The table lists the calculated minimum optical phonon frequency, maximum zone-centre phonon frequency without LO shift, formation energy and density of states near the Fermi level of 6 crystals that contain vanadium, obtained with PBEsol in VASP.

| crystal | structure | min. optical phonon at Γ (cm⁻¹) | max. phonon at Γ, no LO shift (cm⁻¹) | formation energy (eV/atom) | DOS within 0.2 eV of the Fermi level (states/eV per atom) |
|---|---|---|---|---|---|
| HfVCN | R3m | 160.92 | 688 | -1.1463 | 0.44 |
| V2Pd | P4/nmm | 89.21 | 330 | -0.1913 | 0.88 |
| NbVO4 | P-4m2 | -150.46 | 681 | -2.4724 | 0.33 |
| TaVGe | P3m1 | 121.19 | 299 | 0.0823 | 0.69 |
| Ta2VCN2 | P3m1 | 121.38 | 692 | -0.9692 | 0.49 |
| TaVC | P3m1 | 183.87 | 669 | -0.5425 | 0.39 |

Crystals with a higher maximum zone-centre phonon frequency without LO shift generally have a lower formation energy. The tendency does not hold for Ta2VCN2 and NbVO4: the maximum zone-centre phonon frequency without LO shift of Ta2VCN2 is higher (692 cm⁻¹ against 681 cm⁻¹), while its formation energy is higher (-0.9692 eV/atom against -2.4724 eV/atom).

In the table, negative phonon frequencies denote imaginary frequencies, which indicate that the structure is not stable in this form.